### Data for crystals of three elements: volume per atom and density

This table holds calculated volume per atom and density for 8 crystals of three elements. I ran the calculations in the chgnet package at the CHGNet 0.3.0 level. Unlike the other columns, the mean atomic mass comes from the formula, not from the calculations.

| crystal | volume per atom (Å³) | mean atomic mass (u) | density (g/cm³) |
|---|---|---|---|
| ZrTiO4 (P4/nbm) | 10.9 | 34 | 5.150 |
| Ga4BiAs3 (Pmm2) | 25.9 | 89 | 5.719 |
| TiPtSi (half-Heusler) | 17.0 | 90 | 8.806 |
| MoPH (P-6m2) | 11.3 | 43 | 6.279 |
| CdGeP2 (I-42d) | 23.3 | 62 | 4.399 |
| Nb2CO (P-6m2) | 12.0 | 53 | 7.414 |
| MgCd5S6 (Cm) | 25.7 | 65 | 4.196 |
| SiGeO4 (Cmmm) | 8.9 | 27 | 5.148 |

Where the mean atomic mass is higher, the volume per atom tends to be larger too. I note TiPtSi and MgCd5S6 as one departure from the rule. The mean atomic mass of TiPtSi (90 u) is higher than that of MgCd5S6 (65 u), and still its volume per atom, 17.0 Å³, is smaller than 25.7 Å³. The crystals Ga4BiAs3 and TiPtSi have nearly the same mean atomic mass (89 u and 90 u), but their volume per atom differs clearly: 25.9 Å³ against 17.0 Å³. The volume per atom of Ga4BiAs3, 25.9 Å³, is the largest in the table, and that of SiGeO4, 8.9 Å³, is the smallest.